## Maximum zone-centre phonon frequency without LO shift, elastic constant C13 and elastic constant C11 for a set of crystals of two elements

Listed here are 10 crystals of two elements with their maximum zone-centre phonon frequency without LO shift, elastic constant C13 and elastic constant C11, each obtained from an EAM calculation in LAMMPS.

<table>
<tr><th>crystal</th><th>max. phonon at Γ, no LO shift (cm⁻¹)</th><th>C13 (GPa)</th><th>C11 (GPa)</th></tr>
<tr><td>TaMo2 (P-3m1)</td><td>234</td><td>173.7</td><td>384</td></tr>
<tr><td>Ta2Mo3 (R-3m)</td><td>237</td><td>159.9</td><td>369</td></tr>
<tr><td>TaMo2 (I4/mmm)</td><td>226</td><td>174.3</td><td>361</td></tr>
<tr><td>AuPd (P4/mmm)</td><td>167</td><td>163.4</td><td>241</td></tr>
<tr><td>Co3Au5 (P4mm)</td><td>244</td><td>164.9</td><td>235</td></tr>
<tr><td>Ni3Pd2 (R-3m)</td><td>270</td><td>96.8</td><td>229</td></tr>
<tr><td>CoCu7 (P-6m2)</td><td>271</td><td>76.4</td><td>221</td></tr>
<tr><td>Fe5Ni (P-3m1)</td><td>270</td><td>57.0</td><td>213</td></tr>
<tr><td>Ni2Pd (P6_3/mmc)</td><td>252</td><td>55.5</td><td>175</td></tr>
<tr><td>CoCu3 (I4/mmm)</td><td>289</td><td>108.9</td><td>167</td></tr>
</table>

Looking across the table, elastic constant C11 tends to fall as maximum zone-centre phonon frequency without LO shift rises, although the trend is not strict. Against this trend, TaMo2 (P-3m1) has a higher maximum zone-centre phonon frequency without LO shift than AuPd (234 cm⁻¹ and 167 cm⁻¹), but its elastic constant C11 of 384 GPa is higher than the 241 GPa of AuPd. The highest elastic constant C11 in the table belongs to TaMo2 (P-3m1), at 384 GPa, and the lowest to CoCu3, at 167 GPa.